# Crystals of space group C2 and their band gap, mean nearest-neighbour distance, formation energy and density

For 15 crystals of space group C2, the band gap, mean nearest-neighbour distance, formation energy and density were calculated with LDA. The program used was VASP 6.6.1. The table below shows the results.

| crystal | band gap (eV) | mean nearest-neighbour distance (Å) | formation energy (eV/atom) | density (g/cm³) |
|---|---|---|---|---|
| Ta2Nb2Bi3As | 0.000 | 2.7099 | 0.1534 | 12.52 |
| Sc2AlGaIn2N6 | 2.160 | 2.1142 | -1.0226 | 6.46 |
| Si2GeO6 | 4.765 | 1.6311 | -2.7350 | 3.32 |
| TiSi3O8 | 4.523 | 1.6284 | -3.1497 | 2.14 |
| Al5GaSb4As2 | 0.786 | 2.5582 | -0.2047 | 4.40 |
| In2Ag2Se3S | 0.000 | 2.5034 | -0.3875 | 5.81 |
| In4SeS5 | 0.223 | 2.5441 | -0.6297 | 5.27 |
| Ti2Si3Ge | 0.000 | 2.5324 | -0.6112 | 4.99 |
| Si11Ge | 0.441 | 2.3454 | 0.0018 | 2.64 |
| Zn2Si2SbAs3 | 0.607 | 2.3991 | -0.0987 | 4.98 |
| Al3Hg5 | 0.000 | 2.7339 | 0.0722 | 10.76 |
| Li2TaNbO6 | 3.631 | 1.9700 | -2.9352 | 5.59 |
| SnSiO4 | 2.976 | 1.6901 | -2.3192 | 3.37 |
| LaScTa2O8 | 3.573 | 1.9648 | -3.5425 | 7.82 |
| W2MoSi3Ge3 | 0.000 | 2.5854 | -0.2064 | 10.17 |

The table shows a tendency for the formation energy to increase with the mean nearest-neighbour distance. Some crystals do not fit this tendency. Compare In4SeS5 and Si11Ge. In4SeS5 has the larger mean nearest-neighbour distance, 2.5441 Å against 2.3454 Å. Its formation energy, however, is lower: -0.6297 eV/atom against 0.0018 eV/atom. Split the table in two groups. The 5 crystals that contain oxygen have a mean formation energy of -2.9363 eV/atom, and all others have a mean of -0.2933 eV/atom. Of all crystals in the table, Ta2Nb2Bi3As has the highest formation energy and LaScTa2O8 the lowest.